# Computed density and mean nearest-neighbour distance for crystals that contain tin

This section records the density and mean nearest-neighbour distance calculated for 6 crystals that contain tin. All values came from r2SCAN-L calculations carried out in VASP.

| crystal | structure | density (g/cm³) | mean nearest-neighbour distance (Å) |
|---|---|---|---|
| ZnSnO3 | R-3 | 6.66 | 2.039 |
| MgSnAsP | R3m | 3.93 | 2.516 |
| Sn7C | P-43m | 5.81 | 2.516 |
| Co2IrSn3 | Cmmm | 10.24 | 2.640 |
| Pd3Sn | Fm-3m | 11.07 | 2.773 |
| Au7Sn | Fm-3m | 16.58 | 2.982 |

No crystal in the table exceeded Au7Sn in mean nearest-neighbour distance (2.982 Å), and none fell below ZnSnO3 (2.039 Å). Crystals with a higher density tended to have a larger mean nearest-neighbour distance as well. One exception was ZnSnO3, whose density of 6.66 g/cm³ was higher than the 3.93 g/cm³ of MgSnAsP, while its mean nearest-neighbour distance, 2.039 Å, was smaller than that of MgSnAsP, 2.516 Å.